**Calculated maximum atomic spin moment and density of states near the Fermi level for a set of films with (110) faces**

For 13 films with (110) faces, the maximum atomic spin moment and density of states near the Fermi level were computed with WC in FLEUR MaX-R8.1. The table shows them. The crystal structures had been relaxed with PBEsol before these calculations.

\begin{tabular}{lrrrr}
\hline
crystal & crystal structure & film & max. spin moment of an atom (μB) & DOS within 0.2 eV of the Fermi level (states/eV per atom) \\
\hline
Eu2TeS(110) & P4/mmm & 9.1 Å & 6.82 & 1.95 \\
MnNi2Sb(110) & Heusler & 8.4 Å & 3.77 & 0.65 \\
Mn2AlAu(110) & Pmmm & 9.0 Å & 3.44 & 0.84 \\
FePt(110) & P4/mmm & 5.7 Å & 3.12 & 1.02 \\
FeRu2Sn(110) & Heusler & 6.5 Å & 2.96 & 1.06 \\
Fe2NiPt(110) & Pmmm & 4.2 Å & 2.93 & 1.15 \\
FeNi(110) & P4/mmm & 14.0 Å & 2.90 & 0.81 \\
Co3Pt2Si(110) & – & 11 Å, Si at the surface & 1.73 & 1.22 \\
VPtSi(110) & – & 8 Å, Si at the surface & 1.48 & 0.85 \\
NiPd(110) & – & 9 Å, Pd at the surface & 0.86 & 1.65 \\
LaCeMg2(110) & Heusler & 5.4 Å & 0.81 & 2.71 \\
Ni(110) & – & 7 Å, Ni at the surface & 0.78 & 1.74 \\
CoSi(110) & CsCl type & 11.7 Å & 0.58 & 0.61 \\
\hline
\end{tabular}

Of the crystals in the table, Eu2TeS(110) has the largest maximum atomic spin moment, 6.82 μB, and CoSi(110) the smallest maximum atomic spin moment, 0.58 μB. In this table the maximum atomic spin moment and the density of states near the Fermi level show no clear relation. Averaged over the 3 crystals that contain silicon, the maximum atomic spin moment is 1.26 μB, against 2.84 μB for the rest.